For 8 point defects in crystals that contain molybdenum, the change in volume per atom, distance to the site's neighbours and maximum atomic spin moment listed in the table are results of calculations carried out with VASP at the PBEsol level.

| crystal | crystal structure | defect | change in volume (%) | mean distance to neighbours (Å) | max. spin moment of an atom (μB) |
|---|---|---|---|---|---|
| W3MoO12 | P4 | 8.33% N | 1.75 | 1.810 | 0.396 |
| MgZnMo2O8 | P2 | V-doped, cell of 24 atoms | −1.40 | 1.784 | 0.159 |
| MoPO5 | P4/n | 5% N | 1.34 | 1.671 | 0.757 |
| TaCo4Mo | F-43m | Mn-doped, cell of 24 atoms | −1.62 | 2.696 | 1.955 |
| WMoO6 | Cmm2 | 4.17% N | 0.44 | 1.922 | 0.407 |
| Co4WMo | F-43m | 6.25% Mn | 0.44 | 2.294 | 1.299 |
| Al5CuWMo | P4/mmm | Mn-doped, cell of 32 atoms | −0.99 | 2.638 | 1.626 |
| WMoN2 | P3m1 | Mn-doped, cell of 32 atoms | −0.51 | 2.205 | 2.774 |

The distance to the site's neighbours spans the range from 1.671 Å for MoPO5 with 5% N to 2.696 Å for Mn-doped TaCo4Mo. On the whole, the distance to the site's neighbours and the maximum atomic spin moment rise together: where the distance to the site's neighbours is larger, the maximum atomic spin moment is usually larger too. One pair that goes against it is W3MoO12 with 8.33% N and MoPO5 with 5% N. Although W3MoO12 with 8.33% N has the larger distance to the site's neighbours, 1.810 Å compared with 1.671 Å, its maximum atomic spin moment of 0.396 μB is smaller than the 0.757 μB of MoPO5 with 5% N. For the 4 crystals that contain oxygen, the mean distance to the site's neighbours comes to 1.797 Å, and for the remaining crystals to 2.458 Å.